The table below gives the calculated net spin moment per atom and mean nearest-neighbour distance of 9 crystals of space group R-3m that contain palladium, obtained with r2SCAN in VASP 6.6.1. Note on the columns: the mean atomic mass is taken from the formula, not calculated.

| crystal | net moment per atom (μB) | mean atomic mass (u) | mean nearest-neighbour distance (Å) |
|---|---|---|---|
| FePd | 1.680 | 81.1 | 2.667 |
| Co2Ni2Pd | 1.123 | 68.3 | 2.476 |
| Li3Fe3PdO8 | 1.000 | 28.2 | 2.044 |
| MnPdO2 | 0.958 | 48.3 | 1.997 |
| NiPd | 0.577 | 82.6 | 2.620 |
| CoCu3Pd4O8 | 0.309 | 50.2 | 1.937 |
| Li3PdRu3O8 | 0.200 | 37.2 | 2.062 |
| Li3PdOs3O8 | 0.200 | 55.1 | 2.091 |
| Co3CuPd4O8 | 0.101 | 49.6 | 1.925 |

On the whole, the mean nearest-neighbour distance is larger where the mean atomic mass is higher. Compare CoCu3Pd4O8 and Li3PdRu3O8: 50.2 u against 37.2 u for the mean atomic mass, but 1.937 Å against 2.062 Å for the mean nearest-neighbour distance, so the mean nearest-neighbour distance of CoCu3Pd4O8 is smaller despite its higher mean atomic mass. At the top end, FePd reaches a mean nearest-neighbour distance of 2.667 Å, and at the bottom end Co3CuPd4O8 has 1.925 Å.